Minimum direct gaps of crystals of four elements, calculated values

For this sheet I ran WC calculations in SIESTA on 11 crystals of four elements. The table gives the resulting minimum direct gaps. I took the crystal structures from earlier relaxations with PBE. The column of mean atomic mass needs no calculation, since the formula determines it.

```
crystal     structure  minimum direct gap (eV)  mean atomic mass (u)
Lu4NbAlO10         Cc                    3.461                  61.2
Cd2SiSnN4          Pc                    0.611                  53.5
La2LuYO6         P3m1                    3.458                  63.8
Al2GaInN4          Pm                    1.620                  36.8
SiGeSn2O8        Imm2                    1.098                  38.8
Sr3MgNb2O9      P-3m1                    2.867                  41.1
KLiH2O2          Amm2                    3.018                  13.3
LaYAl2O6        I-42m                    3.600                  37.8
SrSc2TiO6         R32                    2.361                  32.1
BaTi2PbO6        P4mm                    2.251                  53.6
ZnHgPb6Te8       P2/m                    0.567                 158.1
```

I find the largest minimum direct gap for LaYAl2O6 (3.600 eV) and the smallest for ZnHgPb6Te8 (0.567 eV). In this table I find no clear relation between the mean atomic mass and the minimum direct gap. I average the minimum direct gap separately: 2.764 eV for the 8 crystals that contain oxygen, and 0.933 eV for the rest. Nearly the same mean atomic mass does not mean the same minimum direct gap here: Cd2SiSnN4 has 53.5 u and 0.611 eV, BaTi2PbO6 has 53.6 u and 2.251 eV.